# Calculated band gap and volume per atom for crystals that contain fluorine

The table below lists the band gap and volume per atom of 10 crystals that contain fluorine, which I calculated with r2SCAN in the unnamed plane-wave code. Unlike the calculated columns, the mean atomic mass needs nothing beyond the formula.

```
crystal                    mean atomic mass (u)  band gap (eV)  volume per atom (Å³)
PbF2 (rutile)                                82           4.04                20.433
NaHgF3 (cubic perovskite)                    56           0.88                18.211
SnF3 (Fm-3m)                                 44           3.39                20.611
RbCdCO3F (P-6m2)                             40           2.43                14.592
Ca2F (P6/mmm)                                33           0.00                34.139
KNaF2 (R-3m)                                 25           6.98                15.233
NaF (zinc blende)                            21           6.26                16.219
Na3OF (Pm-3m)                                21           2.48                16.426
H3F2 (P1)                                     8           9.41                11.523
H7NF4 (R3c)                                   8           8.29                 8.258
```

No crystal in the table exceeds Ca2F in volume per atom (34.139 Å³), and none falls below H7NF4 (8.258 Å³). Crystals with a higher mean atomic mass tend to have a larger volume per atom as well, though not in every case. Not every crystal fits. Compared with Ca2F, NaHgF3 has a higher mean atomic mass (56 u versus 33 u) but a smaller volume per atom (18.211 Å³ versus 34.139 Å³).